Calculated density of states near the Fermi level and work function of films with (110) faces

For 10 films with (110) faces, the density of states near the Fermi level and work function were calculated with PBE in SIESTA 5.4.2 and are given in the table. The geometries used here come from an earlier relaxation with PBEsol.

| crystal | crystal structure | film | DOS within 0.2 eV of the Fermi level (states/eV per atom) | work function (eV) |
|---|---|---|---|---|
| TiNbCN(110) | P4/mmm | 8.7 Å | 0.39 | 3.132 |
| Nb(110) | bcc | 13.9 Å | 1.36 | 4.132 |
| Fe3Si(110) | Fm-3m | 5.9 Å | 0.91 | 4.602 |
| WMoGe4(110) | Cmme | 8.1 Å | 0.50 | 4.490 |
| AlGaRu2(110) | P4/mmm | 4.2 Å | 1.59 | 4.434 |
| CoSi2(110) | fluorite | 7.5 Å | 0.64 | 4.791 |
| WSiGe(110) | I4mm | 6.9 Å | 0.64 | 4.207 |
| LiPd2Ge(110) | Heusler | 4.2 Å | 0.43 | 3.825 |
| TaCo2Mo(110) | Pmmm | 8.6 Å | 1.23 | 4.387 |
| Ti(110) | fcc | 22.9 Å | 1.60 | 2.636 |

Of all entries, Ti(110) has the highest density of states near the Fermi level (1.60 states/eV per atom) and TiNbCN(110) the lowest density of states near the Fermi level (0.39 states/eV per atom). No clear trend links the density of states near the Fermi level to the work function here.